Below are 12 crystals that contain tantalum. For each, the band gap and density were calculated with vdW-DF2, using SIESTA 5.4.2.

```
crystal,band gap (eV),density (g/cm³)
TaVO4 (Cmmm),0.00,6.9
TaCu (R-3m),0.00,12.3
Ta3RhO8 (P2/m),0.00,8.4
TaCu (CsCl type),0.00,12.7
TaCu (NiAs type),0.00,11.7
KTaO3 (cubic perovskite),1.98,6.6
Ta2O5 (Cmmm),2.03,7.2
TaNbO5 (Pmc2_1),2.55,4.8
Ta2O5 (Pbam),2.88,6.0
LiTaO3 (R-3c),3.00,6.9
Li2TaNbO6 (R3),3.29,5.6
LiTaO3 (R3c),3.56,6.9
```

The band gap and the density tend to move in opposite directions. Where the band gap is larger, the density is mostly lower. Not every pair follows this. LiTaO3 (R3c) has a band gap of 3.56 eV, and TaNbO5 one of 2.55 eV. The density of LiTaO3 (R3c) is higher, however, at 6.9 g/cm³ compared with 4.8 g/cm³. Of all entries, TaCu (CsCl type) has the highest density (12.7 g/cm³). At the other end stands TaNbO5, with 4.8 g/cm³.